## Calculated longitudinal speed of sound, lattice parameter a, Poisson's ratio and Young's modulus of crystals with the half-Heusler structure that contain tin

Here we compare 6 crystals with the half-Heusler structure that contain tin. For each one the table gives the longitudinal speed of sound, lattice parameter a, Poisson's ratio and Young's modulus. The values come from r2SCAN calculations in VASP.

| crystal | longitudinal speed of sound (km/s) | a (Å) | Poisson's ratio | Young's modulus (GPa) |
|---|---|---|---|---|
| HfNiSn | 4.91 | 6.069 | 0.242 | 215 |
| ZrNiSn | 5.54 | 6.115 | 0.246 | 201 |
| TiNiSn | 5.73 | 5.908 | 0.265 | 193 |
| SnNF | 6.34 | 5.200 | 0.281 | 222 |
| ScAuSn | 4.37 | 6.469 | 0.284 | 131 |
| InNiSn | 4.35 | 6.169 | 0.298 | 116 |

At the top of the Poisson's ratio scale stands InNiSn, with 0.298. At the bottom stands HfNiSn, with 0.242. The table shows a trend. The Young's modulus is usually lower in crystals whose Poisson's ratio is higher. ZrNiSn has a Poisson's ratio of 0.246 and a Young's modulus of 201 GPa. SnNF has a higher Poisson's ratio, 0.281. Its Young's modulus, 222 GPa, is nonetheless higher. This pair goes against the trend.